The table below lists minimum direct gap and ionisation energy for 12 films with (001) faces, all calculated with r2SCAN in VASP. Structural relaxation preceded these calculations and was done with PBE.

| crystal | crystal structure | film | minimum direct gap (eV) | ionisation energy (eV) |
|---|---|---|---|---|
| SnSe(001) | rock salt | 6.0 Å | 0.984 | 4.31 |
| PbTe(001) | rock salt | 16.4 Å | 1.170 | 4.79 |
| PtSb2(001) | Pa-3 | 6.5 Å | 0.352 | 4.79 |
| CdSb(001) | Pbca | 4.4 Å | 1.379 | 4.66 |
| Si(001) | Cmcm | 6.4 Å, H-capped | 1.002 | 4.69 |
| PbSe(001) | rock salt | 9.3 Å | 1.070 | 4.67 |
| ScAlO3(001) | Pnma | 7.5 Å | 4.159 | 6.77 |
| Si5S2O8(001) | – | 9 Å, S at the surface | 3.364 | 7.38 |
| Ge(001) | P4_32_12 | 8.9 Å, H-capped | 1.640 | 5.32 |
| Al4GeO8(001) | C2/m | 7.6 Å | 2.246 | 6.92 |
| SnSe2(001) | Fd-3m | 5.5 Å | 1.011 | 5.77 |
| GeO2(001) | – | 9 Å, O at the surface | 2.389 | 8.45 |

ScAlO3(001) shows the largest minimum direct gap in the table (4.159 eV), while PtSb2(001) shows the smallest (0.352 eV). Crystals with a larger minimum direct gap tend to have a higher ionisation energy as well.

Against the trend, CdSb(001) combines a larger minimum direct gap than PtSb2(001) (1.379 eV versus 0.352 eV) with a lower ionisation energy (4.66 eV versus 4.79 eV). Also at odds with the tendency is PbTe(001) relative to SnSe2(001). Its minimum direct gap (1.170 eV) is larger than that of SnSe2(001) (1.011 eV), and still its ionisation energy (4.79 eV) is lower than the value for SnSe2(001) (5.77 eV). Averaged over the 4 crystals that contain oxygen, the minimum direct gap is 3.039 eV, against 1.076 eV for the rest.